Calculations with PBEsol, performed in VASP 6.6.1, yield the surface energy, mean nearest-neighbour distance and minimum direct gap of the 20 films that contain gallium listed below.

| crystal | crystal structure | film | surface energy (J/m²) | mean nearest-neighbour distance (Å) | minimum direct gap (eV) |
|---|---|---|---|---|---|
| AlGaHgO4(11-20) | R3m | 4.7 Å | 0.425 | 1.83 | 1.852 |
| AlGaO3(11-20) | R3m | 7.7 Å | 1.561 | 1.84 | 2.215 |
| AlGaIn2O6(11-20) | R-3 | 7.9 Å | 1.037 | 1.93 | 1.383 |
| MgGaInO4(11-20) | R3m | 5.0 Å | 1.272 | 1.94 | 1.597 |
| GaBP2(11-20) | P3m1 | 3.5 Å | 0.552 | 1.97 | 1.270 |
| GaCu2BS4(100) | I-4 | 12.7 Å | 1.104 | 2.03 | 1.306 |
| AlGa2N3(010) | Immm | 6.2 Å | 1.192 | 2.05 | 0.887 |
| Ga4InP5(010) | Cm | 7.8 Å | 0.800 | 2.35 | 1.344 |
| AlGa2As2P(010) | Imm2 | 11.9 Å | 0.673 | 2.38 | 1.415 |
| GaInP2(11-20) | R3m | 8.0 Å | 0.691 | 2.38 | 1.576 |
| AlGaSbP(11-20) | P3m1 | 8.2 Å | 0.463 | 2.42 | 1.239 |
| GaIn2P3(11-20) | P3m1 | 8.1 Å | 0.667 | 2.43 | 1.458 |
| Ga2InAs2P(100) | I-4m2 | 8.1 Å | 0.648 | 2.43 | 1.011 |
| Ga2InAs3(010) | Cmc2_1 | 7.1 Å | 0.530 | 2.45 | 1.020 |
| GaIn4P5(100) | Imm2 | 8.2 Å | 0.692 | 2.45 | 1.225 |
| AlGa2SbAs2(010) | Imm2 | 10.3 Å | 0.641 | 2.48 | 0.820 |
| Al2GaSbAs2(11-20) | P3m1 | 8.3 Å | 0.626 | 2.48 | 1.149 |
| GaAlSb2(100) | P-4m2 | 10.9 Å | 0.608 | 2.65 | 0.820 |
| AlGaInSb3(100) | Imm2 | 4.4 Å | 0.460 | 2.65 | 0.906 |
| Al4GaSb5(100) | Imm2 | 8.7 Å | 0.620 | 2.65 | 0.642 |

The minimum direct gap and the mean nearest-neighbour distance tend to move in opposite directions across the table. Of GaIn2P3(11-20) and AlGa2N3(010), it is GaIn2P3(11-20) that has the larger minimum direct gap (1.458 eV, against 0.887 eV for AlGa2N3(010)). Its mean nearest-neighbour distance, however, is larger: 2.43 Å against 2.05 Å. For MgGaInO4(11-20) and GaInP2(11-20), nearly equal values of minimum direct gap (1.597 eV, 1.576 eV) are accompanied by clearly different values of mean nearest-neighbour distance (1.94 Å, 2.38 Å). The mean minimum direct gap is 1.762 eV over the 4 crystals that contain oxygen and 1.131 eV over the remaining ones. The largest minimum direct gap in the table belongs to AlGaO3(11-20), with 2.215 eV, and the smallest to Al4GaSb5(100), with 0.642 eV.